**Results for crystals with the hcp structure: elastic constant C12, lattice parameter c and Poisson's ratio**

We calculated the elastic constant C12, lattice parameter c and Poisson's ratio of 10 crystals with the hcp structure with PET-OMat-S in UPET. The table reports the results.

| crystal | C12 (GPa) | c (Å) | Poisson's ratio |
|---|---|---|---|
| Y | 21.0 | 5.6772 | 0.27 |
| Mg | 19.1 | 5.1629 | 0.24 |
| Sc | 35.6 | 5.1405 | 0.29 |
| Hf | 59.3 | 5.0583 | 0.27 |
| Au | 134.9 | 4.8825 | 0.45 |
| Pt | 237.8 | 4.6576 | 0.44 |
| Ir | 223.7 | 4.4449 | 0.34 |
| Cu | 123.3 | 4.1904 | 0.35 |
| Ni | 153.9 | 4.0729 | 0.33 |
| Be | 66.0 | 3.5555 | 0.11 |

The elastic constant C12 ranges from 19.1 GPa for Mg to 237.8 GPa for Pt. The Poisson's ratio broadly follows the elastic constant C12. Be and Y form an exception. The elastic constant C12 of Be (66.0 GPa) is higher than that of Y (21.0 GPa). Even so, the Poisson's ratio of Be (0.11) is lower than that of Y (0.27). The comparison of Ir and Au likewise runs against the tendency. Ir has an elastic constant C12 of 223.7 GPa, which is higher than the 134.9 GPa of Au. Its Poisson's ratio of 0.34 is nevertheless lower than the 0.45 of Au.